Logged here are 6 crystals that contain niobium with their effective hole mass, electronic permittivity, longitudinal speed of sound and Poisson's ratio, computed at the PBE level using VASP 6.6.1.

| crystal | structure | hole mass (mₑ) | electronic relative permittivity | longitudinal speed of sound (km/s) | Poisson's ratio |
|---|---|---|---|---|---|
| NbCu3S4 | P-43m | 0.83 | 6.269 | 4.23 | 0.2358 |
| NbAlO4 | Cmmm | 1.71 | 5.149 | 8.64 | 0.2623 |
| NbCu3SeS3 | R3m | 0.76 | 6.528 | 4.00 | 0.2294 |
| NbAg3S4 | P-43m | 0.79 | 4.881 | 3.14 | 0.2796 |
| BaNbAsO6 | P312 | 1.59 | 4.077 | 5.42 | 0.3210 |
| Li2TaNbO6 | Amm2 | 3.32 | 3.299 | 4.68 | 0.3613 |

Poisson's ratio and electronic permittivity put the crystals in precisely opposite orders. Taking only the 3 crystals that contain sulfur gives a mean Poisson's ratio of 0.2483. The rest of the table gives 0.3149. Calculations of this kind do not show whether all of these crystals can be made, and some exist only on paper.